Table of elastic constant C12, elastic constant C44 and density for crystals of space group R-3m

We calculated the elastic constant C12, elastic constant C44 and density of 9 crystals of space group R-3m. The method was PET-MAD-S 1.6, and the program was UPET 0.3.1. The mean atomic mass is not a calculated result. It follows from the formula.

| crystal | C12 (GPa) | C44 (GPa) | density (g/cm³) | mean atomic mass (u) |
|---|---|---|---|---|
| TaMoSi2 | 106.8 | 117.7 | 8.56 | 83.27 |
| Pb2BrN | 45.0 | 29.3 | 8.78 | 127.08 |
| MgBeSe2 | 73.8 | 38.7 | 4.48 | 47.81 |
| Al2CS | 40.0 | 81.2 | 3.41 | 24.51 |
| InCuSn | 47.3 | 24.2 | 7.64 | 99.03 |
| Y2CF | 29.3 | 53.2 | 5.25 | 52.21 |
| Rb2KAu3Sb2 | 14.2 | 7.2 | 6.63 | 130.56 |
| YSc2Ga2N5 | 139.3 | 85.7 | 5.79 | 38.83 |
| ScInTe2 | 15.8 | 32.2 | 5.68 | 103.74 |

Crystals with a higher mean atomic mass mostly have a lower elastic constant C44. There are exceptions. Compare TaMoSi2 and MgBeSe2: mean atomic mass 83.27 u and 47.81 u, elastic constant C44 117.7 GPa and 38.7 GPa. Here the crystal with the higher mean atomic mass has the higher elastic constant C44, against the trend. The elastic constant C44 ranges from 7.2 GPa for Rb2KAu3Sb2 to 117.7 GPa for TaMoSi2.